# Calculated values of maximum atomic spin moment and distance to the site's neighbours across zinc-doped crystals

For 18 zinc-doped crystals, we calculated the maximum atomic spin moment and distance to the site's neighbours with r2SCAN, using VASP, and the results are collected in the table below.

| crystal | crystal structure | defect | max. spin moment of an atom (μB) | mean distance to neighbours (Å) |
|---|---|---|---|---|
| ScAl2GaO6 | R3 | Zn-doped, cell of 40 atoms | 0.10 | 2.09 |
| AlPO4 | C222_1 | Zn-doped, cell of 24 atoms | 0.13 | 1.90 |
| MgCr2O4 | I4_1/amd | Zn-doped, cell of 28 atoms | 2.83 | 1.96 |
| KGaF4 | I-4m2 | Zn-doped, cell of 30 atoms | 0.25 | 1.83 |
| InCl3 | – | Zn-doped, sheet, cell of 32 atoms | 0.11 | 2.43 |
| SnO2 | P4_2/mnm | Zn-doped, cell of 24 atoms | 0.24 | 2.05 |
| RbMgBO3 | P6_3/mmc | Zn-doped, cell of 36 atoms | 0.16 | 1.84 |
| SrLiTiH6 | F-43m | Zn-doped, cell of 36 atoms | 0.97 | 1.84 |
| YGa2N3 | P3m1 | Zn-doped, cell of 24 atoms | 0.17 | 2.08 |
| Co | fcc | Zn-doped, cell of 27 atoms | 1.88 | 2.52 |
| Al2O3 | R3m | Zn-doped, cell of 35 atoms | 0.12 | 2.11 |
| LiNbO3 | R3c | Zn-doped, cell of 40 atoms | 0.71 | 2.07 |
| ScAlO3 | R32 | Zn-doped, cell of 40 atoms | 0.12 | 2.10 |
| Si3N4 | P31c | Zn-doped, cell of 28 atoms | 0.39 | 1.93 |
| LiTaO3 | R3c | Zn-doped, cell of 40 atoms | 0.70 | 2.06 |
| VCu3Se4 | P-43m | Zn-doped, cell of 32 atoms | 0.72 | 2.44 |
| AlCuO2 | P6_3/mmc | Zn-doped, cell of 32 atoms | 0.19 | 1.97 |
| Al5InN6 | P31m | Zn-doped, cell of 36 atoms | 0.34 | 2.05 |

Sorting the crystals by maximum atomic spin moment brings no visible order to their distance to the site's neighbours.